**Calculated volume per atom and density of states near the Fermi level of elemental crystals**

The table below lists the volume per atom and density of states near the Fermi level of 7 elemental crystals, as calculated with HSE06 in the unnamed plane-wave code.

```
crystal,structure,volume per atom (Å³),DOS within 0.2 eV of the Fermi level (states/eV per atom)
Pt,fcc,15.12,1.4
Nb,bcc,17.74,1.3
Ti,Fddd,17.16,1.0
Nb,Fddd,18.17,0.9
Pt,bcc,15.27,0.7
Ta,Pm-3n,18.54,0.4
Sn,diamond,35.22,0.0
```

The volume per atom ranges from 15.12 Å³ for Pt (fcc) to 35.22 Å³ for Sn. A tendency is apparent: where the volume per atom is larger, the density of states near the Fermi level is usually lower. One exception is Nb (bcc), compared with Pt (bcc). Although the volume per atom of Nb (bcc) is larger (17.74 Å³ against 15.27 Å³), its density of states near the Fermi level (1.3 states/eV per atom) is higher than that of Pt (bcc) (0.7 states/eV per atom). Pt (fcc) and Pt (bcc) have almost equal volumes per atom, 15.12 Å³ and 15.27 Å³. Their densities of states near the Fermi level, however, are clearly different: 1.4 states/eV per atom and 0.7 states/eV per atom.